## Volume per atom and density of crystals that contain vanadium

We run r2SCAN calculations in VASP on 12 crystals that contain vanadium and collect their volume per atom and density in the table below. The formula alone fixes the mean atomic mass, so that column needs no calculation.

```
crystal          structure  volume per atom (Å³)  mean atomic mass (u)  density (g/cm³)
CsVS3     cubic perovskite                 33.32                 56.01             2.79
Cs2KVTe6             Fm-3m                 41.70                112.15             4.47
VO2                 rutile                  9.76                 27.65             4.70
VSi              CsCl type                 12.90                 39.51             5.09
SrVO3     cubic perovskite                 11.67                 37.31             5.31
VI               CsCl type                 24.64                 88.92             5.99
VN               rock salt                  8.65                 32.47             6.23
VGe3                 Pm-3n                 15.79                 67.21             7.07
V2I                 P6/mmm                 17.56                 76.26             7.21
VAu            zinc blende                 23.97                123.96             8.59
VPtO2                 R-3m                 10.72                 69.51            10.77
ZrVOs3    cubic perovskite                 17.69                142.57            13.38
```

The table shows a clear tendency. Crystals whose volume per atom is larger mostly have a mean atomic mass that is higher too. One exception shows up with CsVS3 and V2I: CsVS3 has the larger volume per atom (33.32 Å³ against 17.56 Å³), and still its mean atomic mass is lower, 56.01 u against 76.26 u.

Of all these crystals, VN shows the smallest volume per atom at 8.65 Å³, while Cs2KVTe6 reaches 41.70 Å³, the largest volume per atom here. With 17.56 Å³ for V2I and 17.69 Å³ for ZrVOs3, the volume per atom barely differs, yet we get 76.26 u and 142.57 u for the mean atomic mass.